In this example, 15 crystals of three elements are compared. Their volume per atom and density were calculated with PW91, using GPAW. It should be kept in mind that the mean atomic mass follows from the formula and is not a result of the calculations.

| crystal | structure | volume per atom (Å³) | mean atomic mass (u) | density (g/cm³) |
|---|---|---|---|---|
| Na2HF | P4/mmm | 13.279 | 16 | 2.06 |
| LiSbS2 | P2_1/m | 21.812 | 48 | 3.67 |
| Si2GeSn | P-4m2 | 24.863 | 62 | 4.13 |
| Ti3NbSi4 | Pmmm | 15.062 | 44 | 4.81 |
| AlGa2N3 | P3m1 | 11.634 | 35 | 4.96 |
| GaBAs2 | P3m1 | 18.703 | 58 | 5.11 |
| VCr3Si4 | R3 | 12.466 | 40 | 5.32 |
| GaIn3Se4 | I-42m | 27.733 | 91 | 5.46 |
| Mg2OsH6 | Fm-3m | 8.223 | 27 | 5.49 |
| LaYO3 | P3m1 | 15.163 | 55 | 6.04 |
| VNi2Si | Pmm2 | 11.712 | 49 | 6.96 |
| TiTa2Si6 | C222 | 14.588 | 64 | 7.31 |
| TaVGe2 | Pmm2 | 15.902 | 94 | 9.85 |
| TaNi2Si | P4mm | 12.921 | 82 | 10.49 |
| CuRh2Sn | Heusler | 15.112 | 97 | 10.66 |

For CuRh2Sn, the density is highest in the table, at 10.66 g/cm³. For Na2HF, it is lowest, at 2.06 g/cm³. In general, the density tends to be higher where the mean atomic mass is higher. This is a tendency, not a strict rule. The trend does not hold everywhere. Compared with Mg2OsH6, Si2GeSn has a higher mean atomic mass (62 u against 27 u), but its density is lower (4.13 g/cm³ against 5.49 g/cm³). Density is mean atomic mass divided by volume per atom. Si2GeSn has the heavier atoms, but its volume per atom of 24.863 Å³ exceeds the 8.223 Å³ of Mg2OsH6, and this makes Si2GeSn the less dense crystal. If only the 3 crystals that contain tantalum are considered, a mean density of 9.22 g/cm³ is obtained, compared with 5.39 g/cm³ for the remaining crystals.